Crystals of 5 elements: effective electron mass and minimum direct gap

The effective electron mass and minimum direct gap given here for 6 crystals of 5 elements are computed values. They come from LDA calculations carried out with SIESTA. All calculations start from structures that PBE had already relaxed. The mean atomic mass in the table comes from the formula alone. No calculation was needed for it.

```
crystal            electron mass (mₑ)  minimum direct gap (eV)  mean atomic mass (u)
Li2MgPbP2O8 (P-3)                 0.7                      4.7                    31
SrCaTiSnO6 (I-4)                  0.6                      2.7                    39
KBe2BCl2O3 (R32)                  0.5                      5.4                    21
NaLiTaNbO6 (R3)                   1.3                      3.1                    40
KBe2BH2O3 (R32)                   0.7                      4.8                    13
KLiTaNbO6 (R3)                    0.8                      2.4                    42
```

Crystals with a higher mean atomic mass tend to have a smaller minimum direct gap. The trend is not strict. The trend does not hold for KBe2BCl2O3 and KBe2BH2O3. KBe2BCl2O3 has a higher mean atomic mass than KBe2BH2O3 (21 u and 13 u). Its minimum direct gap of 5.4 eV is still larger than the 4.8 eV of KBe2BH2O3.